## Calculated lattice parameter c, elastic constant C13 and Young's modulus of crystals with the wurtzite structure

I used MACE with MACE-MPA-0 to calculate the lattice parameter c, elastic constant C13 and Young's modulus for 16 crystals with the wurtzite structure. The table gives the values I obtained.

```json
[
  {"crystal": "HgSe", "c (Å)": 7.2484, "C13 (GPa)": 26, "Young's modulus (GPa)": 34.14},
  {"crystal": "BeSe", "c (Å)": 6.0458, "C13 (GPa)": 46, "Young's modulus (GPa)": 115.58},
  {"crystal": "BeS", "c (Å)": 5.6886, "C13 (GPa)": 63, "Young's modulus (GPa)": 142.36},
  {"crystal": "MgSe", "c (Å)": 6.8942, "C13 (GPa)": 33, "Young's modulus (GPa)": 47.59},
  {"crystal": "ZnS", "c (Å)": 6.3113, "C13 (GPa)": 37, "Young's modulus (GPa)": 80.44},
  {"crystal": "ZrC", "c (Å)": 4.7264, "C13 (GPa)": 103, "Young's modulus (GPa)": 139.92},
  {"crystal": "MgO", "c (Å)": 5.1765, "C13 (GPa)": 89, "Young's modulus (GPa)": 131.52},
  {"crystal": "InBi", "c (Å)": 7.8979, "C13 (GPa)": 23, "Young's modulus (GPa)": 32.67},
  {"crystal": "BN", "c (Å)": 4.1849, "C13 (GPa)": 126, "Young's modulus (GPa)": 751.11},
  {"crystal": "CdSe", "c (Å)": 7.1884, "C13 (GPa)": 26, "Young's modulus (GPa)": 35.34},
  {"crystal": "CuCl", "c (Å)": 6.3801, "C13 (GPa)": 29, "Young's modulus (GPa)": 25.79},
  {"crystal": "GeSn", "c (Å)": 7.1130, "C13 (GPa)": 30, "Young's modulus (GPa)": 60.17},
  {"crystal": "AlSb", "c (Å)": 7.1665, "C13 (GPa)": 31, "Young's modulus (GPa)": 62.92},
  {"crystal": "CdTe", "c (Å)": 7.7037, "C13 (GPa)": 20, "Young's modulus (GPa)": 31.44},
  {"crystal": "BeTe", "c (Å)": 6.6484, "C13 (GPa)": 26, "Young's modulus (GPa)": 90.79},
  {"crystal": "BP", "c (Å)": 5.3335, "C13 (GPa)": 43, "Young's modulus (GPa)": 247.40}
]
```

Of all the crystals in the table, InBi has the largest lattice parameter c (7.8979 Å) and BN the smallest (4.1849 Å). When I compared the elastic constant C13 with the lattice parameter c, a higher elastic constant C13 was most of the time linked to a smaller lattice parameter c. An example that breaks the pattern is AlSb compared with BeTe. Its elastic constant C13 (31 GPa) is higher than that of BeTe (26 GPa), and still its lattice parameter c (7.1665 Å) is larger than the 6.6484 Å of BeTe. The lattice parameter c increases steadily through the series BeS 5.6886 Å, BeSe 6.0458 Å, BeTe 6.6484 Å, in which one element is swapped for the next heavier one in the same group.